# Volume per atom, density, minimum direct gap and formation energy of crystals of space group Fm-3m

I calculated the volume per atom, density, minimum direct gap and formation energy of 11 crystals of space group Fm-3m with HSE06, running the unnamed code, and set out the values in the table below.

| crystal | volume per atom (Å³) | density (g/cm³) | minimum direct gap (eV) | formation energy (eV/atom) |
|---|---|---|---|---|
| BaSrGe2O6 | 11.4 | 6.776 | 1.5 | -2.1901 |
| Ba2TaAsO6 | 14.2 | 7.347 | 3.4 | -2.4948 |
| Ba2ZnWO6 | 13.4 | 7.689 | 4.6 | -2.5007 |
| Ba2LaTaO6 | 16.4 | 7.010 | 5.0 | -3.1681 |
| Ba2TaAlO6 | 12.6 | 7.630 | 5.2 | -3.1060 |
| Ba2TaGaO6 | 13.0 | 7.916 | 5.6 | -2.8257 |
| Ba2TaInO6 | 14.2 | 7.769 | 6.0 | -2.7725 |
| CaTiF6 | 17.6 | 2.384 | 7.1 | -3.8349 |
| CaSnF6 | 18.8 | 3.004 | 8.1 | -3.2096 |
| SrGeF6 | 18.7 | 3.045 | 8.7 | -3.2112 |
| CaHfF6 | 19.4 | 3.554 | 9.5 | -4.0484 |

The largest volume per atom in the table belongs to CaHfF6 and the smallest to BaSrGe2O6. I find that volume per atom and formation energy tend to move in opposite directions: where the volume per atom is larger, the formation energy is usually lower. A counterexample: Ba2TaAsO6 (volume per atom 14.2 Å³, formation energy -2.4948 eV/atom) and Ba2TaAlO6 (volume per atom 12.6 Å³, formation energy -3.1060 eV/atom). The volume per atom of Ba2TaAsO6 is larger, yet its formation energy is higher. I find another exception in CaSnF6 and CaTiF6. With a volume per atom of 18.8 Å³, CaSnF6 exceeds CaTiF6 (17.6 Å³), but the formation energy of CaSnF6, -3.2096 eV/atom, is higher than the -3.8349 eV/atom found for CaTiF6. A steady rise of the volume per atom appears in the series Ba2TaAlO6 12.6 Å³, Ba2TaGaO6 13.0 Å³, Ba2TaInO6 14.2 Å³, in which only one element changes, moving down a group.